## Work function and mean nearest-neighbour distance of films with (110) faces that contain nitrogen

I ran LDA calculations in SIESTA for 8 films with (110) faces that contain nitrogen. The table gives their work function and mean nearest-neighbour distance.

```
crystal       crystal structure                    film  work function (eV)  mean nearest-neighbour distance (Å)
TiN(110)              rock salt                  10.4 Å                 3.1                                2.034
HfN(110)              rock salt                  11.3 Å                 3.2                                2.174
ScInN2(110)              P4/mmm                   6.9 Å                 4.0                                2.213
In2SbN(110)                   –   9 Å, N at the surface                 4.5                                2.382
AlFe2N3(110)                  –  9 Å, Al at the surface                 4.7                                1.785
Fe2NiN3(110)                  –  9 Å, Ni at the surface                 5.1                                1.764
FeN(110)                      –  9 Å, Fe at the surface                 5.3                                1.777
MnFe2N3(110)                  –  9 Å, Mn at the surface                 5.4                                1.770
```

For work function, MnFe2N3(110) is at the top with 5.4 eV. TiN(110) is at the bottom with 3.1 eV. Work function and mean nearest-neighbour distance mostly move in opposite directions. Where the work function is larger, the mean nearest-neighbour distance is usually smaller. In2SbN(110) is one case that doesn't fit. Its work function of 4.5 eV is larger than the 3.1 eV of TiN(110). Its mean nearest-neighbour distance of 2.382 Å is larger than the 2.034 Å of TiN(110).